## Computed elastic constant C44 and Young's modulus of selected crystals that contain scandium

For 17 crystals that contain scandium, the elastic constant C44 and Young's modulus were calculated with PET-OMat-S, using UPET 0.3.1, and are listed in the table.

| crystal | structure | C44 (GPa) | Young's modulus (GPa) |
|---|---|---|---|
| ScInNi2 | Heusler | 71.2 | 127.1 |
| YSc3N | Pm-3m | 37.4 | 63.4 |
| ScZnAsSe | R3m | 8.5 | 34.0 |
| Sc2TiBiO6 | R3 | 49.0 | 121.6 |
| Y6ScInN8 | R-3m | 95.6 | 257.1 |
| ScTaMnCo | P4mm | 56.2 | 183.0 |
| ScCd | CsCl type | 54.5 | 83.7 |
| YSc6N7 | R-3m | 139.2 | 342.2 |
| YSc2N3 | P-3m1 | 132.0 | 321.0 |
| CaMg4Sc | P-6m2 | 15.3 | 46.4 |
| MgSc4CdSe8 | F-43m | 27.4 | 54.1 |
| ScAlAs2 | P4/mmm | 28.6 | 108.6 |
| ScAl5N6 | R3 | 102.6 | 247.9 |
| ScTaO4 | I4_1md | 93.3 | 235.1 |
| Y3Sc2Al2N7 | R3m | 108.8 | 255.5 |
| ScAl2N3 | I-4m2 | 87.5 | 200.8 |
| ScPt3 | Cu3Au type | 107.1 | 215.9 |

- Of all entries, ScZnAsSe shows the lowest Young's modulus, 34.0 GPa, while YSc6N7 shows the highest, 342.2 GPa.
- On the whole, the Young's modulus and the elastic constant C44 rise together: a higher Young's modulus mostly goes with a higher elastic constant C44.
- For Y6ScInN8 and ScPt3, the relation is reversed. The Young's modulus of Y6ScInN8 is higher (257.1 GPa against 215.9 GPa), but its elastic constant C44 is lower (95.6 GPa against 107.1 GPa).
- The mean Young's modulus is 241.1 GPa among the 7 crystals that contain nitrogen and 121.0 GPa among those that do not.